Calculated density and volume per atom of crystals that contain lithium

Calculations with PBEsol in SIESTA gave the density and volume per atom of 11 crystals that contain lithium. The table below shows the results.

```
crystal        structure  density (g/cm³)  volume per atom (Å³)
LiAlPbAs2           Pmmm            5.048                25.719
NaLiNb2Se6            R3            4.962                23.078
LiRuSn4           I4/mcm            7.834                20.590
Li3Mg              Fm-3m            0.937                19.991
LiAlGe      half-Heusler            3.291                17.924
Li2Cu2TeSe          P4mm            5.679                16.938
LiTaO3              Cmcm            5.597                13.998
Li5MoAs2N         P4/mmm            4.048                13.421
Li4H3ClO3         P2_1/m            1.585                10.881
Li4WO4              I4/m            4.856                10.472
NaLi2Rh3O6          C2/m            6.155                 9.928
```

Among these crystals, the volume per atom is largest for LiAlPbAs2 and smallest for NaLi2Rh3O6. The values are 25.719 Å³ and 9.928 Å³. Knowing the density of a crystal in this table says little about its volume per atom. Density is the mean atomic mass divided by the volume per atom. With the mass in u and the volume in Å³, the quotient times 1.6605 gives the density in g/cm³.